The table lists 11 crystals that contain sulfur together with their transverse speed of sound, elastic constant C44 and linear thermal expansion coefficient at 300 K, as calculated with PET-OMAD-S in UPET. The mean atomic mass in the table follows from the formula alone, so no calculation was needed for it.

| crystal | transverse speed of sound (km/s) | mean atomic mass (u) | C44 (GPa) | linear thermal expansion at 300 K (×10⁻⁶/K) |
|---|---|---|---|---|
| MgS (rock salt) | 4.48 | 28.2 | 53.6 | 19.7 |
| Li2ZnSnS4 (I-42m) | 2.38 | 40.8 | 20.6 | 10.9 |
| MgZn2S3 (P3m1) | 2.75 | 41.9 | 20.5 | 5.6 |
| NaYS2 (R-3m) | 3.11 | 44.0 | 28.9 | 24.0 |
| NaNbS2 (P6_3/mmc) | 3.33 | 45.0 | 42.8 | 12.1 |
| NiS (NiAs type) | 1.82 | 45.4 | 10.1 | 20.8 |
| MgCdS2 (R3m) | 2.19 | 50.2 | 14.8 | 5.0 |
| ZrS2 (Fd-3m) | 2.70 | 51.8 | 34.8 | 7.8 |
| RbCu4S3 (P4/mmm) | 1.89 | 54.5 | 19.7 | 33.4 |
| NiAsS (P2_13) | 3.23 | 55.2 | 56.9 | 10.0 |
| CoAsS (P2_13) | 3.96 | 55.3 | 87.3 | 8.4 |

- The transverse speed of sound is highest for MgS and lowest for NiS, with values of 4.48 km/s and 1.82 km/s.
- Where the elastic constant C44 is higher, the transverse speed of sound is usually higher too.
- Compare Li2ZnSnS4 with MgZn2S3. The elastic constant C44 is higher for Li2ZnSnS4 (20.6 GPa against 20.5 GPa), but the transverse speed of sound of Li2ZnSnS4 is lower (2.38 km/s against 2.75 km/s).